### Calculated density, band gap and lattice parameter c for crystals of space group P4mm that contain selenium

We calculated the density, band gap and lattice parameter c of 6 crystals of space group P4mm that contain selenium with TPSS in VASP 6.6.1. The table gives the values.

| crystal | density (g/cm³) | band gap (eV) | c (Å) |
|---|---|---|---|
| Sr2Au2SeSF2 | 7.684 | 0.4 | 9.175 |
| InAuTeSe | 8.691 | 0.0 | 11.657 |
| AlAuTeSe | 7.967 | 0.0 | 11.407 |
| Sr2Li2SeSF2 | 3.802 | 3.4 | 8.954 |
| Sr2Cu2SeSF2 | 5.333 | 1.5 | 8.779 |
| GaAuTeSe | 8.692 | 0.0 | 11.269 |

The largest lattice parameter c in the table was found for InAuTeSe (11.657 Å), the smallest lattice parameter c for Sr2Cu2SeSF2 (8.779 Å). A larger lattice parameter c tended to go with a smaller band gap in this set. Sr2Li2SeSF2 did not follow this tendency. Its lattice parameter c was larger than that of Sr2Cu2SeSF2 (8.954 Å against 8.779 Å), yet its band gap was larger, at 3.4 eV against 1.5 eV. For AlAuTeSe 11.407 Å, GaAuTeSe 11.269 Å, InAuTeSe 11.657 Å, which differed only in one element taken from further down the same group, the lattice parameter c did not rise or fall consistently. Among the crystals in the table, 3 contain sulfur. Their mean lattice parameter c came to 8.969 Å, while the remaining crystals averaged 11.444 Å.